For 16 crystals that contain sulfur, the density and volume per atom were calculated in UPET with PET-OMat-S. The results are tabulated here. Mean atomic mass: from the formula, not computed.

```
crystal               density (g/cm³)  mean atomic mass (u)  volume per atom (Å³)
ZnSiCS (P3m1)                     4.0                    34                14.241
CaCr2S4 (spinel)                  3.1                    39                20.981
Zn7SeS6 (Imm2)                    4.2                    52                20.661
CrGe2SeS2 (Immm)                  4.8                    57                19.611
TaInS2 (P-6m2)                    7.0                    90                21.447
HgPb3Se2S2 (Cm)                   6.4                   131                33.937
MgCd2S3 (I-4m2)                   3.8                    58                25.094
InMo6S8 (R-3)                     5.5                    63                18.897
BaFe2S3 (Cmcm)                    4.5                    58                21.019
ZnCdCu4Sn2S8 (P-42m)              4.6                    58                21.025
HfSnPb2S6 (Pmm2)                  5.5                    90                27.358
VCu3Se2S2 (Cmm2)                  4.6                    58                20.935
ZnHg2S3 (C2)                      6.1                    94                25.539
ZnCu2SnSe3S (Cm)                  5.3                    73                22.927
Hg4Te2SeS (P-42m)                 7.4                   146                32.779
V2S5 (Pmmn)                       2.3                    37                27.286
```

Hg4Te2SeS has the highest density in the table (7.4 g/cm³), and V2S5 has the lowest density (2.3 g/cm³). Where the mean atomic mass is higher, the density is usually higher too.

MgCd2S3 runs against this: its mean atomic mass is higher than that of CrGe2SeS2 (58 u against 57 u), yet its density is lower (3.8 g/cm³ against 4.8 g/cm³). Density is mean atomic mass over volume per atom. For MgCd2S3 the mass is larger, but the volume per atom is 25.094 Å³ against 19.611 Å³ for CrGe2SeS2, so MgCd2S3 comes out less dense. CaCr2S4 and ZnSiCS also go against the tendency. The mean atomic mass of CaCr2S4 is higher (39 u vs. 34 u), but its density (3.1 g/cm³) is lower than that of ZnSiCS (4.0 g/cm³). The heavier atoms of CaCr2S4 are outweighed by the room they take up, 20.981 Å³ per atom against 14.241 Å³ for ZnSiCS. That is why CaCr2S4 is less dense.